Table: formation energy, lattice parameter a and band gap for crystals of space group P-43m

The table lists 7 crystals of space group P-43m. For each, the formation energy, lattice parameter a and band gap come from PBE+D3 calculations run in GPAW.

| crystal | formation energy (eV/atom) | a (Å) | band gap (eV) |
|---|---|---|---|
| Zn4SeS3 | -0.8439 | 5.4493 | 1.874 |
| Zn3HgS4 | -0.7157 | 5.5116 | 1.346 |
| ZnHg3S4 | -0.3909 | 5.7764 | 0.163 |
| Ga3InP4 | -0.3770 | 5.6109 | 1.130 |
| Ga3InAs4 | -0.3172 | 5.8304 | 0.000 |
| Ga3InN4 | -0.3082 | 4.6836 | 0.870 |
| Ga3InSb4 | -0.1546 | 6.2686 | 0.000 |

The lattice parameter a is largest for Ga3InSb4 (6.2686 Å) and smallest for Ga3InN4 (4.6836 Å). Crystals with a larger band gap mostly have a smaller lattice parameter a, though not without exceptions. Not every pair follows the tendency. Zn3HgS4 has a larger band gap than Ga3InN4 (1.346 eV against 0.870 eV), yet its lattice parameter a of 5.5116 Å is larger than the 4.6836 Å of Ga3InN4.

Band gaps calculated with PBE+D3 are usually smaller than measured ones.